# Crystals of four elements and their Debye temperature and Poisson's ratio

We ran PET-OMAD-S calculations in UPET 0.3.1 for 7 crystals of four elements. The table shows the resulting Debye temperature and Poisson's ratio.

| crystal | elastic Debye temperature (K) | Poisson's ratio |
|---|---|---|
| CsPbI2Cl (P4/mmm) | 111.61 | 0.3391 |
| GaInBiAs (R3m) | 189.23 | 0.3061 |
| Si4GePb2C5 (Cm) | 301.93 | 0.2946 |
| Al2Ga2SbAs3 (Pmm2) | 312.41 | 0.2606 |
| LiAlW2O8 (P2) | 457.82 | 0.3043 |
| LuYP2O8 (I-4m2) | 531.61 | 0.2789 |
| LiCuB2C2 (Imm2) | 738.29 | 0.2901 |

As a rule, a higher Poisson's ratio comes with a lower Debye temperature. There may be exceptions. Not all crystals follow it. LiCuB2C2 has a higher Poisson's ratio than Al2Ga2SbAs3, 0.2901 versus 0.2606. Its Debye temperature, however, is higher: 738.29 K versus 312.41 K. The Debye temperature spans from 111.61 K for CsPbI2Cl to 738.29 K for LiCuB2C2.